**Table of net spin moment per atom and density of states near the Fermi level: crystals of space group P4mm that contain palladium**

FLEUR MaX-R8.1 calculations with PBE gave the net spin moment per atom and density of states near the Fermi level of the 10 crystals of space group P4mm that contain palladium set out in the table. The crystal structures had been relaxed beforehand with PBEsol. Mean atomic masses are worked out from the formulae alone and are not part of the computed results.

```
crystal      net moment per atom (μB)  DOS within 0.2 eV of the Fermi level (states/eV per atom)  mean atomic mass (u)
Co2Ni2PdPt3                     0.816                                                      1.238                115.86
FeCo3Ni3Pd                      1.255                                                      1.032                 64.39
Fe2Pd3Pt3                       1.067                                                      0.979                127.02
ZnCo3Au3Pd                      0.685                                                      0.976                117.44
Fe3CoNiPd                       1.807                                                      0.973                 65.26
ZnCo3PdPt3                      0.841                                                      0.970                116.73
MnFe6PdPt2                      1.669                                                      0.850                 88.66
Fe2Co3Pd3                       1.459                                                      0.753                 75.97
MnFeNi3Pd3                      1.192                                                      0.681                 75.77
MnFeNiPd                        1.856                                                      0.680                 68.97
```

By and large, the net spin moment per atom falls as the mean atomic mass rises. Crystals whose mean atomic mass is higher tend to have a net spin moment per atom that is smaller. Compare Fe2Pd3Pt3 and Co2Ni2PdPt3. Although Fe2Pd3Pt3 has the higher mean atomic mass (127.02 u, with 115.86 u for Co2Ni2PdPt3), its net spin moment per atom is larger, at 1.067 μB against 0.816 μB.

The net spin moment per atom is largest for MnFeNiPd (1.856 μB) and smallest for ZnCo3Au3Pd (0.685 μB). Although the mean atomic mass of FeCo3Ni3Pd (64.39 u) is close to that of Fe3CoNiPd (65.26 u), the net spin moment per atom is quite different, 1.255 μB for FeCo3Ni3Pd and 1.807 μB for Fe3CoNiPd. These results do not establish that each crystal can be made. Some have only ever been proposed on paper.